### Crystals of four elements: density of states near the Fermi level and maximum atomic spin moment

We now look at 15 crystals of four elements. Their density of states near the Fermi level and maximum atomic spin moment, as given below, come from LDA calculations carried out in FLEUR. We take the crystal structures as relaxed earlier with PBEsol. Unlike the other columns, the mean atomic mass needs no calculation of the crystal. The formula fixes it.

```
crystal      structure  DOS within 0.2 eV of the Fermi level (states/eV per atom)  max. spin moment of an atom (μB)  mean atomic mass (u)
YScMn2O6         P-3m1                                                      0.146                             3.170                  34.0
Sr2HfRuO6         I4/m                                                      0.347                             1.131                  55.1
TaNbCrN3          Imm2                                                      0.631                             1.968                  61.3
FeCo3Cu3Mo       P-4m2                                                      1.009                             2.660                  64.9
MnCo3Si3Pb          R3                                                      0.676                             1.303                  65.4
TiRuPb2O6         I4/m                                                      0.563                             0.001                  65.9
Hf2Nb2CrN5      I4/mmm                                                      0.455                             2.032                  66.5
LiLaVAs2          Pmmm                                                      0.682                             1.541                  69.3
Nb3Co3SiGe2      P-62m                                                      0.935                             0.194                  69.9
MnFeCo3Pd3        P2/m                                                      1.096                             3.147                  75.9
NdBi2BrO4       P4/mmm                                                      1.406                             2.922                  88.3
Hf3Co3SiGe2      P-62m                                                      0.720                             0.000                  98.4
CoCuPdPt          Pmmm                                                      1.469                             1.847                 106.0
CoPdPtRu          Pmmm                                                      1.598                             1.309                 115.4
MnFePd3Pt3        P2/m                                                      0.841                             3.621                 126.9
```

The maximum atomic spin moment ranges from 0.000 μB for Hf3Co3SiGe2 up to 3.621 μB for MnFePd3Pt3. For this set of crystals, the maximum atomic spin moment and the density of states near the Fermi level vary without any clear link between them.